Computed electron affinity and band gap of selected films that contain aluminium

The table lists the electron affinity and band gap of 20 films that contain aluminium, calculated with PBE0@PBE in GPAW. Before these calculations, all structures were relaxed with PBE.

\begin{tabular}{lrrrr}
\hline
crystal & crystal structure & film & electron affinity (eV) & band gap (eV) \\
\hline
AlGaO3(0001) & R-3 & 17.9 Å & 2.134 & 6.09 \\
AlN(110) & zinc blende & 9.3 Å & 2.447 & 4.57 \\
AlBN2(11-20) & P3m1 & 7.2 Å & 1.830 & 4.37 \\
AlAgSeS(010) & Cc & 8.3 Å & 3.417 & 3.49 \\
AlGaInP3(11-20) & P3m1 & 4.0 Å & 3.038 & 3.48 \\
AlH3(11-20) & R-3c & 11.2 Å & 4.177 & 3.48 \\
AlIn2As2P(010) & Cm & 4.2 Å & 3.000 & 3.16 \\
AlInAs2(11-20) & R3m & 4.2 Å & 3.038 & 3.10 \\
YAl2InN4(11-20) & P3m1 & 8.5 Å & 2.499 & 3.04 \\
AlGa4As5(010) & Cm & 4.1 Å & 3.104 & 2.97 \\
AlGaInAs3(010) & Imm2 & 4.2 Å & 3.261 & 2.73 \\
Ga3AlAs4(11-20) & P3m1 & 10.1 Å & 3.371 & 2.52 \\
AlGa2InP4(010) & Cm & 9.9 Å & 3.769 & 2.41 \\
AlGa2P2N(010) & Cm & 5.5 Å & 4.026 & 2.32 \\
AlAs(110) & zinc blende & 12.2 Å & 3.794 & 2.31 \\
GaAlAs2(100) & C2 & 20.3 Å & 3.601 & 2.26 \\
HfAlN2F(11-20) & P-6m2 & 6.6 Å & 3.479 & 1.93 \\
Al4GaAs2P3(100) & Imm2 & 5.9 Å & 4.595 & 1.69 \\
Al5Ga5Sb4As6(11-20) & – & 10 Å, Sb at the surface & 3.714 & 1.60 \\
Al5Sb2As3(110) & – & 10 Å, Sb at the surface & 3.989 & 1.47 \\
\hline
\end{tabular}

A larger band gap generally goes with a smaller electron affinity in this set. AlH3(11-20) and HfAlN2F(11-20) run counter to this trend. The band gap is 3.48 eV for AlH3(11-20) and 1.93 eV for HfAlN2F(11-20), whereas the electron affinity is 4.177 eV and 3.479 eV, so that the electron affinity of AlH3(11-20) is larger despite its larger band gap. AlAgSeS(010) and YAl2InN4(11-20) do not follow the tendency either. The band gap of AlAgSeS(010) (3.49 eV) is larger than that of YAl2InN4(11-20) (3.04 eV), and the electron affinity of AlAgSeS(010) (3.417 eV) is nevertheless larger than that of YAl2InN4(11-20) (2.499 eV).